## Change in volume per atom and distance to the site's neighbours in point defects in crystals that contain tellurium

Here are 10 point defects in crystals that contain tellurium, each with its change in volume per atom and distance to the site's neighbours. None of these numbers is measured. They come from r2SCAN+rVV10 calculations that I ran in the unnamed plane-wave code.

| crystal | crystal structure | defect | change in volume (%) | mean distance to neighbours (Å) |
|---|---|---|---|---|
| Ga3InTeS3 | P3m1 | Zn-doped, cell of 32 atoms | -1.32 | 2.395 |
| MoTe2 | P6_3/mmc | 2.78% Se | -0.47 | 2.544 |
| CdHg3Te4 | P-43m | 6.25% As | -1.88 | 2.563 |
| Ti4Te3Se3S2 | P3m1 | 25% Sb | 4.12 | 2.730 |
| Pb3TeSeS | P3m1 | Al-doped, cell of 24 atoms | -1.50 | 2.822 |
| Hg5Te2Se2S | Cm | Bi-doped, cell of 30 atoms | 2.17 | 2.892 |
| NbWTe2Se2 | P-6m2 | 12.5% Sb | -0.96 | 2.901 |
| SnPb3Te3Se | P4/mmm | In-doped, cell of 32 atoms | -0.76 | 3.148 |
| Sn2Sb2Te4S | P-3m1 | Pb-doped, cell of 36 atoms | -0.43 | 3.182 |
| Bi2TeO2 | I4/mmm | As-doped, cell of 25 atoms | -0.83 | 3.698 |

Here the distance to the site's neighbours and the change in volume per atom appear to go their own ways. If I sort the table by distance to the site's neighbours, As-doped Bi2TeO2 comes out on top at 3.698 Å and Zn-doped Ga3InTeS3 at the bottom at 2.395 Å.